## Crystals of two elements: volume per atom and extinction coefficient at 589 nm

Here we look at 10 crystals of two elements. For each one, PBEsol calculations in VASP gave the volume per atom and extinction coefficient at 589 nm shown in the table.

```json
[
  {"crystal": "Mg2Si", "structure": "antifluorite", "volume per atom (Å³)": 21.08, "extinction coefficient at 589 nm": 1.27},
  {"crystal": "CdS", "structure": "rock salt", "volume per atom (Å³)": 19.74, "extinction coefficient at 589 nm": 0.13},
  {"crystal": "Nb5Si3", "structure": "P6_3/mcm", "volume per atom (Å³)": 15.91, "extinction coefficient at 589 nm": 3.66},
  {"crystal": "ScN", "structure": "zinc blende", "volume per atom (Å³)": 14.24, "extinction coefficient at 589 nm": 0.00},
  {"crystal": "WSi2", "structure": "P6_222", "volume per atom (Å³)": 13.32, "extinction coefficient at 589 nm": 2.87},
  {"crystal": "ZnO", "structure": "zinc blende", "volume per atom (Å³)": 11.85, "extinction coefficient at 589 nm": 0.41},
  {"crystal": "VCu8", "structure": "I4/mmm", "volume per atom (Å³)": 11.72, "extinction coefficient at 589 nm": 3.87},
  {"crystal": "NbO2", "structure": "Pbca", "volume per atom (Å³)": 11.47, "extinction coefficient at 589 nm": 2.20},
  {"crystal": "WO2", "structure": "Pbca", "volume per atom (Å³)": 10.96, "extinction coefficient at 589 nm": 1.25},
  {"crystal": "SiN2", "structure": "Pa-3", "volume per atom (Å³)": 7.31, "extinction coefficient at 589 nm": 0.00}
]
```

The volume per atom does not follow the extinction coefficient at 589 nm in any clear way here. A similar extinction coefficient at 589 nm does not mean a similar volume per atom. Mg2Si and WO2 have an extinction coefficient at 589 nm of 1.27 and 1.25, but a volume per atom of 21.08 Å³ and 10.96 Å³.